**Crystals of space group I4_1/amd: mean nearest-neighbour distance and band gap**

The mean nearest-neighbour distance and band gap shown here were calculated for 9 crystals of space group I4_1/amd with the unnamed plane-wave code at the r2SCAN level. The mean atomic mass needs no calculation, since it follows from each formula.

| crystal | mean atomic mass (u) | mean nearest-neighbour distance (Å) | band gap (eV) |
|---|---|---|---|
| CaWO4 | 48.0 | 1.873 | 4.9 |
| HfSnO4 | 60.2 | 1.961 | 3.2 |
| MgCr2O4 | 27.5 | 1.972 | 2.5 |
| ZnAu2O4 | 74.8 | 1.965 | 1.1 |
| ZrS2 | 51.8 | 2.543 | 0.6 |
| TiTaC2 | 63.2 | 2.190 | 0.0 |
| LaGa2 | 92.8 | 2.767 | 0.0 |
| CaSi2 | 32.1 | 2.555 | 0.0 |
| SrSi2 | 47.9 | 2.612 | 0.0 |

For most crystals, the larger the band gap, the smaller the mean nearest-neighbour distance. The trend does not always hold. MgCr2O4 has a larger band gap than ZnAu2O4 (2.5 eV against 1.1 eV), yet its mean nearest-neighbour distance is larger: 1.972 Å compared with 1.965 Å. The 4 crystals that contain oxygen have a mean band gap of 2.9 eV, the others one of 0.1 eV.